# Mean nearest-neighbour distance, formation energy and density across crystals that contain tin

We ran MACE-MPA-0 calculations in MACE on 7 crystals that contain tin, and the table shows the resulting mean nearest-neighbour distance, formation energy and density.

| crystal | mean nearest-neighbour distance (Å) | formation energy (eV/atom) | density (g/cm³) |
|---|---|---|---|
| SrSnB2O6 (R-3) | 1.5738 | -2.576 | 4.357 |
| ZrTi2SnO8 (P-4m2) | 1.9799 | -2.769 | 5.399 |
| Si5Sn2C (Cm) | 2.1707 | 0.271 | 4.002 |
| Ba4TiNbSn2O12 (I4/mmm) | 2.2188 | -2.726 | 6.500 |
| RuSnSe4 (Cmmm) | 2.5332 | -0.088 | 5.789 |
| In3Au2PdSn6 (Cm) | 2.8654 | -0.097 | 8.155 |
| Ag2PdSn (Pmm2) | 2.8786 | -0.185 | 10.030 |

Crystals with a larger mean nearest-neighbour distance mostly have a higher density as well, although the trend is not strict. Si5Sn2C and SrSnB2O6 break the pattern: Si5Sn2C has the larger mean nearest-neighbour distance of the two (2.1707 Å versus 1.5738 Å), and still its density (4.002 g/cm³) is lower than that of SrSnB2O6 (4.357 g/cm³). The density ranges from 4.002 g/cm³ for Si5Sn2C up to 10.030 g/cm³ for Ag2PdSn.